### A table of crystals that contain lanthanum with elastic constant C11, shear modulus and Debye temperature

The elastic constant C11, shear modulus and Debye temperature below are computed values. We got them with PET-OMat-S in UPET, for 11 crystals that contain lanthanum. Everything is calculated except the mean atomic mass. That one you read off the formula.

| crystal | structure | C11 (GPa) | shear modulus (GPa) | mean atomic mass (u) | elastic Debye temperature (K) |
|---|---|---|---|---|---|
| LaH2 | fluorite | 84 | 31.4 | 47 | 330.57 |
| LaAl2BiO6 | R3 | 314 | 95.1 | 50 | 530.01 |
| La2O3 | P-4m2 | 154 | 45.4 | 65 | 350.96 |
| LaAl2As2 | P-3m1 | 89 | 29.6 | 69 | 285.42 |
| LaN | rock salt | 201 | 65.0 | 76 | 386.18 |
| LaGa5Fe | P4/mmm | 142 | 49.9 | 78 | 335.01 |
| LaMnCrGe2 | I-4m2 | 130 | 52.6 | 78 | 342.19 |
| LaGa5Ir | P4/mmm | 161 | 52.0 | 97 | 308.42 |
| La3InSi | Pm-3m | 95 | 24.0 | 112 | 215.84 |
| LaY | R-3m | 63 | 20.9 | 114 | 197.54 |
| LaOs3Sn2 | P6/mmm | 200 | 54.3 | 158 | 251.68 |

Now compare the elastic constant C11 with the shear modulus. A higher elastic constant C11 mostly comes with a higher shear modulus. The trend isn't perfect. Compare La2O3 with LaMnCrGe2. Elastic constant C11: 154 GPa and 130 GPa. Shear modulus: 45.4 GPa and 52.6 GPa. So La2O3 has the higher elastic constant C11, but its shear modulus is lower. For the elastic constant C11, the two ends are LaAl2BiO6 at 314 GPa and LaY at 63 GPa.